Calculated longitudinal speed of sound, electron mean free path at 300 K and transverse speed of sound for elemental crystals

The table below gives the longitudinal speed of sound, electron mean free path at 300 K and transverse speed of sound for 8 elemental crystals. All numbers come from PBEsol calculations run in the unnamed plane-wave code.

| crystal | longitudinal speed of sound (km/s) | electron mean free path at 300 K (nm) | transverse speed of sound (km/s) |
|---|---|---|---|
| Si (I4_1/amd) | 7.702 | 12 | 4.06 |
| Mo (bcc) | 6.553 | 13 | 3.47 |
| Rh (fcc) | 6.476 | 8 | 3.73 |
| Li (hcp) | 6.108 | 10 | 3.17 |
| Ir (fcc) | 5.607 | 9 | 3.28 |
| Re (hcp) | 5.515 | 6 | 2.99 |
| Ta (bcc) | 4.225 | 4 | 2.05 |
| In (hcp) | 2.544 | 7 | 0.65 |

The columns for electron mean free path at 300 K and longitudinal speed of sound show a trend. The longitudinal speed of sound mostly increases as the electron mean free path at 300 K increases. The trend does not hold for Mo and Si. Mo has an electron mean free path at 300 K of 13 nm, while Si has 12 nm. However, Mo has a longitudinal speed of sound of 6.553 km/s, which is lower than the 7.702 km/s of Si. Of all crystals in the table, Mo has the longest electron mean free path at 300 K, at 13 nm. Ta has the shortest electron mean free path at 300 K, at 4 nm.